A table of 9 crystals of four elements is given below, with the elastic constant C13 and minimum optical phonon frequency of each. These quantities were computed with MACE-MPA-0, and MACE 0.3.16 was used for the calculations.

<table>
<tr><th>crystal</th><th>structure</th><th>C13 (GPa)</th><th>min. optical phonon at Γ (cm⁻¹)</th></tr>
<tr><td>AlGaB2N4</td><td>P-42m</td><td>169</td><td>246</td></tr>
<tr><td>CuTeCN</td><td>R3m</td><td>33</td><td>70</td></tr>
<tr><td>AlCuC2O6</td><td>R-3</td><td>52</td><td>87</td></tr>
<tr><td>Al2NiAgRu</td><td>I4mm</td><td>85</td><td>100</td></tr>
<tr><td>Li2ScTaRh4</td><td>R-3m</td><td>95</td><td>81</td></tr>
<tr><td>MnZnAl9Mo</td><td>P-6m2</td><td>51</td><td>-80</td></tr>
<tr><td>CsScPBr</td><td>R3m</td><td>15</td><td>52</td></tr>
<tr><td>La2TiSnO6</td><td>R-3</td><td>47</td><td>-116</td></tr>
<tr><td>FeCoNiPt</td><td>P4mm</td><td>171</td><td>126</td></tr>
</table>

A higher elastic constant C13 mostly goes with a higher minimum optical phonon frequency in this table, but not in every case. An exception to this tendency is formed by MnZnAl9Mo and CuTeCN. The elastic constant C13 of MnZnAl9Mo is higher (51 GPa against 33 GPa), yet its minimum optical phonon frequency (-80 cm⁻¹) is lower than that of CuTeCN (70 cm⁻¹). AlCuC2O6 and MnZnAl9Mo have nearly the same elastic constant C13, 52 GPa and 51 GPa, but clearly different values of minimum optical phonon frequency: 87 cm⁻¹ for AlCuC2O6 and -80 cm⁻¹ for MnZnAl9Mo. Some frequencies in the table are printed with a minus sign. These are imaginary frequencies, and their presence shows that the structure cannot be stable in this form.